**Computed substitution energy and maximum gap near the Fermi level of point defects in crystals that contain scandium**

The table summarizes the substitution energy and maximum gap near the Fermi level computed for 11 point defects in crystals that contain scandium, using the PBEsol method as implemented in Quantum ESPRESSO 7.5.

```
crystal     crystal structure                      defect  substitution energy (eV)  max. gap near the Fermi level (eV)
ScInN2                 P4/mmm  Cd-doped, cell of 32 atoms                       1.5                                 0.3
Sc3Al2N5                 R-3m  Sn-doped, cell of 40 atoms                       3.4                                 0.5
Y2ScGaN4                 R-3m  Al-doped, cell of 32 atoms                       1.6                                 0.7
ScAlN2                   R-3m   S-doped, cell of 28 atoms                       2.3                                 0.8
Sc3GaInN5                  Cm   Y-doped, cell of 30 atoms                       0.8                                 1.0
ScGaIn2O6                  R3  Si-doped, cell of 40 atoms                      −0.9                                 2.2
ScGa2InO6                  R3  Sn-doped, cell of 40 atoms                       1.4                                 2.6
ScTaO4                 I4_1md   W-doped, cell of 36 atoms                       3.6                                 2.6
ScInO3                    R3c  Ga-doped, cell of 40 atoms                      −0.4                                 2.9
ScTaSiGeO8              I-4m2  Zr-doped, cell of 48 atoms                       0.5                                 3.9
ScAlO3                    R3c  Ga-doped, cell of 40 atoms                       3.0                                 4.7
```

Within this table, the maximum gap near the Fermi level shows no systematic dependence on the substitution energy. For the 6 crystals that contain oxygen, the maximum gap near the Fermi level averages 3.1 eV, against 0.7 eV for all other entries.

Only neutral defects are included, and the pure elements are taken as the reservoir for exchanged atoms.